# Results for crystals of space group R-3m that contain copper: volume per atom and formation energy

The following 10 crystals of space group R-3m that contain copper were calculated with r2SCAN in GPAW, and the table gives their volume per atom and formation energy. Unlike the other columns, the mean atomic mass is obtained from the formula and not computed.

```
crystal    volume per atom (Å³)  mean atomic mass (u)  formation energy (eV/atom)
InCu                       17.7                    89                        0.15
Al4CuRu                    16.4                    45                       −0.29
Cu3Pb                      15.5                    99                        0.14
TaCu                       15.4                   122                        0.31
NbCu                       15.2                    78                        0.28
CuAuO2                     14.4                    73                        0.01
AlCu                       13.4                    45                       −0.12
Cu2H3BrO3                  11.1                    29                       −0.79
Li7Cu2N3                   10.9                    18                       −0.37
CoCuO2                      9.9                    39                       −1.08
```

The largest volume per atom in the table belongs to InCu (17.7 Å³), the smallest to CoCuO2 (9.9 Å³). A higher mean atomic mass mostly goes with a larger volume per atom in this set. A counterexample is NbCu against Al4CuRu: its mean atomic mass is higher (78 u against 45 u), but its volume per atom of 15.2 Å³ is smaller than the 16.4 Å³ of Al4CuRu. The 3 crystals that contain oxygen have a mean volume per atom of 11.8 Å³. For the others the mean is 14.9 Å³.